Crystals that contain molybdenum: Poisson's ratio and Young's modulus

The table below lists the Poisson's ratio and Young's modulus of 9 crystals that contain molybdenum, all calculated with PET-OMat-S in UPET 0.3.1.

\begin{tabular}{lrr}
\hline
crystal & Poisson's ratio & Young's modulus (GPa) \\
\hline
WMo3O12 (P1) & 0.195 & 77.5 \\
Nb7MoN8 (Pmm2) & 0.271 & 448.8 \\
Al3Mo2 (I4/mmm) & 0.289 & 178.4 \\
Ru3MoSi4 (P-6m2) & 0.293 & 253.6 \\
Re3MoO12 (P4/mmm) & 0.294 & 278.1 \\
Ir9Mo (P-6m2) & 0.320 & 347.2 \\
Ta2W4Mo (R-3m) & 0.321 & 279.5 \\
BeMoO4 (F-43m) & 0.337 & 76.6 \\
NbMo (P4/mmm) & 0.370 & 162.3 \\
\hline
\end{tabular}

In this table the Poisson's ratio and the Young's modulus show no clear relation to each other. Looking at the Poisson's ratio, the extremes are NbMo at 0.370 and WMo3O12 at 0.195.